# Density of states near the Fermi level and work function for a set of films that contain nitrogen

We calculated the density of states near the Fermi level and work function for 9 films that contain nitrogen and collected the results in the table below. The method was PBE, and the program was SIESTA. We did not relax the structures in this step. They had already been relaxed with PBEsol.

| crystal | crystal structure | film | DOS within 0.2 eV of the Fermi level (states/eV per atom) | work function (eV) |
|---|---|---|---|---|
| Hf2CN(11-20) | R-3m | 9.7 Å | 0.37 | 3.0 |
| TaN(11-20) | WC type | 7.3 Å | 0.52 | 4.1 |
| ZrHfN2(10-10) | R-3m | 4.6 Å | 0.38 | 3.4 |
| Ti4C3N(11-20) | R-3m | 7.6 Å | 0.33 | 3.6 |
| TaNb3N4(100) | Imm2 | 7.4 Å | 0.50 | 3.6 |
| ZrHf3CN(010) | Amm2 | 15.1 Å | 0.62 | 2.8 |
| MoN(10-10) | P6_3/mmc | 4.9 Å | 0.53 | 4.2 |
| HfMoN2(11-20) | P-6m2 | 8.8 Å | 0.44 | 3.6 |
| Zr2NbN3(10-10) | P-3m1 | 5.5 Å | 0.62 | 3.2 |

The mean density of states near the Fermi level was 0.54 states/eV per atom for the 3 crystals that contain zirconium and 0.45 states/eV per atom for all the others. Sorting the crystals by work function did not put the density of states near the Fermi level in any clear order.